This table brings together 13 crystals that contain niobium and their density and mean nearest-neighbour distance. The numbers come from HISS calculations run in the unnamed code. The mean atomic mass is included for reference and follows from the formula alone.

| crystal | structure | mean atomic mass (u) | density (g/cm³) | mean nearest-neighbour distance (Å) |
|---|---|---|---|---|
| Nb2CuSi2 | Immm | 61.11 | 7.1 | 2.444 |
| TiNbAl2 | P4/mmm | 48.68 | 5.0 | 2.805 |
| Nb2NiSi2 | Immm | 60.14 | 7.2 | 2.396 |
| Nb6CoRh | Pm-3 | 89.91 | 9.2 | 2.601 |
| NbS | NiAs type | 62.48 | 6.8 | 2.502 |
| NbAs | I4_1md | 83.91 | 8.2 | 2.597 |
| Nb2MoCN2 | I4/mmm | 53.63 | 8.5 | 2.103 |
| ZrNb2CN2 | I4/mmm | 52.84 | 7.9 | 2.182 |
| Nb3V3CoRh | R3 | 74.17 | 8.5 | 2.483 |
| NbRu3 | P6_3/mmc | 99.03 | 11.6 | 2.672 |
| Ti2NbMoN2 | Imm2 | 52.10 | 7.0 | 2.039 |
| TaNb | R-3m | 136.93 | 12.4 | 2.819 |
| Ta5Nb | R-3m | 166.28 | 15.0 | 2.806 |

The density ranges from 5.0 g/cm³ for TiNbAl2 up to 15.0 g/cm³ for Ta5Nb. If you sort the crystals by density, the mean atomic mass generally climbs along with it, if not at every single step.

ZrNb2CN2 goes against this: its density is higher than that of NbS (7.9 g/cm³ against 6.8 g/cm³), yet its mean atomic mass is lower (52.84 u against 62.48 u). NbS has heavier atoms than ZrNb2CN2, but they also take up more room, 15.18 Å³ per atom compared with 11.14 Å³. Density is mean atomic mass over volume per atom, so this larger volume is what makes NbS the less dense crystal.

Not all of these crystals are known to be makeable. Calculations like these cannot show that, and some of the crystals exist only on paper.